### Crystals of space group R3m and their maximum zone-centre phonon frequency without LO shift and elastic constant C33

We calculated the maximum zone-centre phonon frequency without LO shift and elastic constant C33 of 12 crystals of space group R3m with PBEsol, using the unnamed code, and the results are listed below.

<table>
<tr><th>crystal</th><th>max. phonon at Γ, no LO shift (cm⁻¹)</th><th>C33 (GPa)</th></tr>
<tr><td>Nb3CN</td><td>627.0</td><td>406</td></tr>
<tr><td>Sc2AlIn2N5</td><td>655.6</td><td>403</td></tr>
<tr><td>V2GaC</td><td>723.0</td><td>343</td></tr>
<tr><td>CuGePS</td><td>397.7</td><td>178</td></tr>
<tr><td>Zn3Be2SeS4</td><td>617.5</td><td>168</td></tr>
<tr><td>Zn3BeSeS3</td><td>494.1</td><td>148</td></tr>
<tr><td>Al7Sb2As4P</td><td>427.1</td><td>132</td></tr>
<tr><td>Ge11Sn3</td><td>273.0</td><td>122</td></tr>
<tr><td>Mg2Be2TeSe3</td><td>530.1</td><td>122</td></tr>
<tr><td>Ga7Sb3As4</td><td>255.4</td><td>122</td></tr>
<tr><td>SrZnGaPt</td><td>213.1</td><td>86</td></tr>
<tr><td>Hg2TeSe</td><td>159.8</td><td>75</td></tr>
</table>

Crystals with a higher elastic constant C33 tend to have a higher maximum zone-centre phonon frequency without LO shift as well, though not in every case. Not every pair follows this. For CuGePS the elastic constant C33 is 178 GPa and the maximum zone-centre phonon frequency without LO shift is 397.7 cm⁻¹. For Mg2Be2TeSe3 they are 122 GPa and 530.1 cm⁻¹. So the higher elastic constant C33 here comes with the lower maximum zone-centre phonon frequency without LO shift. The maximum zone-centre phonon frequency without LO shift ranges from 159.8 cm⁻¹ for Hg2TeSe up to 723.0 cm⁻¹ for V2GaC.